The data cover 11 crystals that contain sulfur. Their net spin moments per atom were computed in CP2K at the PBE level. The structures used here come from an earlier relaxation with PBEsol. The mean atomic mass is not a result of the calculations. It follows from the formula.

| crystal | mean atomic mass (u) | net moment per atom (μB) |
|---|---|---|
| Sc2FeSO3 (P-6m2) | 32.3 | 0.55 |
| Co2SO (P3m1) | 41.5 | 0.53 |
| VAlS3 (R32) | 34.8 | 0.40 |
| CrRhS2O2 (Cmmm) | 41.8 | 0.35 |
| Ta5NbV2S12 (P321) | 74.2 | 0.20 |
| Cu2SeSO8 (Amm2) | 30.5 | 0.17 |
| NiCu2SnS4 (I-4) | 54.1 | 0.13 |
| La2TiCoS6 (Fm-3m) | 57.7 | 0.08 |
| HfTi2VS8 (P2/m) | 48.5 | 0.08 |
| LuCrAsS (P4/nmm) | 83.5 | 0.00 |
| CeCrAsS (P4/nmm) | 74.8 | 0.00 |

In most cases, the crystal with the larger net spin moment per atom has the lower mean atomic mass. Some pairs break this pattern. Against the trend, the mean atomic mass of Co2SO is higher than that of Cu2SeSO8, at 41.5 u against 30.5 u. This holds although the net spin moment per atom of Co2SO is larger, at 0.53 μB against 0.17 μB. Split the table by whether the crystals contain oxygen. The 4 that do have a mean net spin moment per atom of 0.40 μB. The others average 0.13 μB.